Crystals of space group I4/mmm that contain phosphorus, calculated volume per atom and density

Calculations with PBEsol in VASP 6.6.1 were performed for 10 crystals of space group I4/mmm that contain phosphorus, and the resulting volume per atom and density are collected in the table below. The mean atomic mass in the table is not a result of the calculations but follows from the formula.

| crystal | mean atomic mass (u) | volume per atom (Å³) | density (g/cm³) |
|---|---|---|---|
| Hf4P4C | 94.43 | 23.028 | 6.81 |
| BaRh2P2 | 81.02 | 19.152 | 7.02 |
| YAg2P2 | 73.32 | 17.852 | 6.82 |
| BaCaPd4P4 | 72.70 | 17.578 | 6.87 |
| SrRh2P2 | 71.08 | 17.836 | 6.62 |
| CaRh2P2 | 61.57 | 15.295 | 6.68 |
| CaCu2P2 | 45.82 | 15.192 | 5.01 |
| Ca2Ni6P5 | 45.17 | 13.278 | 5.65 |
| P2TeO2 | 44.31 | 13.789 | 5.34 |
| Mg2ScPO2 | 26.09 | 13.417 | 3.23 |

For most entries, a higher mean atomic mass is accompanied by a larger volume per atom. BaCaPd4P4 and SrRh2P2 run against this tendency. Although BaCaPd4P4 has the higher mean atomic mass (72.70 u, compared with 71.08 u for SrRh2P2), its volume per atom of 17.578 Å³ is smaller than the 17.836 Å³ of SrRh2P2. Of the crystals listed, Hf4P4C has the largest volume per atom, at 23.028 Å³, and Ca2Ni6P5 the smallest, at 13.278 Å³.